Calculated densities for crystals of two elements

Below you'll find the densities of 14 crystals of two elements. Everything was calculated in VASP 6.6.1 at the PBEsol level. The mean atomic mass follows directly from the chemical formula, so no calculation was needed for it.

```
crystal  structure  density (g/cm³)  mean atomic mass (u)
NbRe3       P4/mmm           17.752                   163
FeIr          R-3m           16.097                   124
TaCr2     P6_3/mmc           11.736                    95
TiMo7         Cmmm            9.726                    90
AlAg2         Cmcm            8.368                    81
Ge3As4      P6_3/m            4.660                    74
Si3Pb        P-3m1            5.000                    73
ZrAl     CsCl type            5.198                    59
Fe5Co        P-62m            9.556                    56
Al5Ir         R-3c            6.065                    55
Al6Sn         C2/m            3.723                    40
Si3Ge       P2_1/m            3.156                    39
K2S3          Pnma            2.197                    35
Be12Pt      I4/mmm            4.648                    23
```

Of all the crystals listed, NbRe3 comes out with the highest density, 17.752 g/cm³, while K2S3 has the lowest, 2.197 g/cm³. In most cases, a crystal with a higher density also has a higher mean atomic mass. One exception is Fe5Co against Ge3As4: Fe5Co has the higher density (9.556 g/cm³ versus 4.660 g/cm³), but its mean atomic mass is lower, 56 u versus 74 u. So Ge3As4 has the heavier atoms and still the lower density. The reason is space: its atoms take up 26.3 Å³ each, against 9.8 Å³ for Fe5Co. Likewise, for Al5Ir and Si3Pb the density is higher for Al5Ir (6.065 g/cm³ vs. 5.000 g/cm³), while the mean atomic mass of Al5Ir is lower, 55 u against 73 u. Even though the atoms of Si3Pb are heavier, it is the less dense of the two, because they take up more room: 24.2 Å³ per atom against 14.9 Å³ for Al5Ir.